Calculated values of lattice parameter a and net spin moment per atom are given below for 7 crystals with the fluorite structure. All were obtained with PBE in VASP 6.6.1.

| crystal | a (Å) | net moment per atom (μB) |
|---|---|---|
| MoO2 | 4.955 | 0.67 |
| TiF2 | 5.192 | 0.67 |
| TbO2 | 5.337 | 2.33 |
| CrSi2 | 5.673 | 0.88 |
| TiSi2 | 5.944 | 0.11 |
| TiCl2 | 6.258 | 0.67 |
| TiBr2 | 6.670 | 0.67 |

The largest lattice parameter a in the table is found for TiBr2 (6.670 Å), the smallest for MoO2 (4.955 Å). For the crystals listed, the lattice parameter a shows no clear dependence on the net spin moment per atom.